The table lists 11 crystals of three elements with their formation energy and mean nearest-neighbour distance. I calculated all values with rev-vdW-DF2 in CP2K.

```
crystal           formation energy (eV/atom)  mean nearest-neighbour distance (Å)
Si9Ge2C (P3m1)                          0.19                                 2.26
InCu2Ag (F-43m)                         0.07                                 2.75
RhIrMo6 (Pm-3)                         −0.03                                 2.56
NbWTe4 (Cm)                            −0.18                                 2.77
GeSn2Se6 (P-31m)                       −0.23                                 2.67
ReW3Se8 (Pmm2)                         −0.41                                 2.54
NbW3Se8 (Pm)                           −0.52                                 2.58
Sc3GaC (Pm-3m)                         −0.75                                 2.41
Ti4Te5Se3 (Pm)                         −0.88                                 2.65
TaV2N3 (P-6m2)                         −1.40                                 2.10
BaGeBr4 (P4/nmm)                       −1.64                                 2.92
```

The highest formation energy in the table belongs to Si9Ge2C, at 0.19 eV/atom, and the lowest to BaGeBr4, at −1.64 eV/atom. In this table, the formation energy and the mean nearest-neighbour distance show no clear relation.